The table below lists the density of states near the Fermi level and work function of 9 films with (10-10) faces. All values were calculated with PBE+rVV10L in VASP 6.6.1. Before these calculations, the structures had been relaxed with another method, PBEsol.

```
crystal,crystal structure,film,DOS within 0.2 eV of the Fermi level (states/eV per atom),work function (eV)
NbN(10-10),–,"10 Å, Nb at the surface",0.500,3.83
ZrN(10-10),NiAs type,5.5 Å,0.309,3.88
In(10-10),P6_3/mmc,11.4 Å,0.505,3.92
TaNb3N4(10-10),–,"10 Å, Ta at the surface",0.456,4.22
AlCu(10-10),R-3m,4.8 Å,0.380,4.47
RhB(10-10),NiAs type,11.6 Å,0.194,4.49
WMoN2(10-10),P-3m1,9.8 Å,0.454,4.52
Ru(10-10),hcp,9.3 Å,1.285,4.85
SiC(10-10),NiAs type,9.9 Å,0.414,6.06
```

The density of states near the Fermi level does not follow the work function in any clear way across the crystals listed. Among these crystals the density of states near the Fermi level is highest for Ru(10-10) and lowest for RhB(10-10), with values of 1.285 states/eV per atom and 0.194 states/eV per atom.